In this round I calculated band gap and density for 7 crystals of space group Cc using the unnamed plane-wave code with PBE, and I list the values here. Mean atomic masses follow from the formulas alone. They are not output of the calculations.

```
crystal	mean atomic mass (u)	band gap (eV)	density (g/cm³)
Cs	132.9	0.00	1.90
BeCd2S3	55.0	1.82	4.27
ZnBe2O3	21.9	3.55	4.28
AlIn2As3	80.2	0.19	4.88
Ga2BAs3	62.5	0.94	5.22
BeCd2Te3	102.8	1.27	5.51
HfTaN3	80.3	1.38	10.23
```

Among these results, Cs has the smallest band gap (0.00 eV) and ZnBe2O3 the largest band gap (3.55 eV). Broadly, a crystal with a larger band gap has a lower mean atomic mass in these results. I note an exception in BeCd2Te3 compared with AlIn2As3: its band gap is larger (1.27 eV versus 0.19 eV), while its mean atomic mass is higher (102.8 u versus 80.2 u). I split the table: the mean band gap is 2.21 eV for the 3 crystals that contain beryllium and 0.63 eV for the remaining ones.